A table of work function and layer spacing for sheets that contain selenium

The table lists the work function and layer spacing of 7 sheets that contain selenium, all calculated with r2SCAN+D3(BJ) in VASP 6.6.1.

```
crystal,form,work function (eV),layer spacing (Å)
Zr4Te5Se3,2 layers,5.00,6.5992
ZrHfTe2Se2,2 layers,5.05,6.5879
MoSe2,4 layers,5.35,6.4725
InSbSe3,2 layers,5.49,9.5191
NbWSe4,2 layers,5.53,6.4557
NbSe2,4 layers,5.75,6.3660
HfWSe4,2 layers,5.79,6.4625
```

Among these crystals, Zr4Te5Se3 has the smallest work function, 5.00 eV, and HfWSe4 the largest, 5.79 eV. On the whole, the layer spacing is smaller where the work function is larger, although the rule is not strict. Not every pair fits, however. Compared with ZrHfTe2Se2, InSbSe3 has the larger work function, 5.49 eV against 5.05 eV, and still its layer spacing of 9.5191 Å is larger than the 6.5879 Å of ZrHfTe2Se2.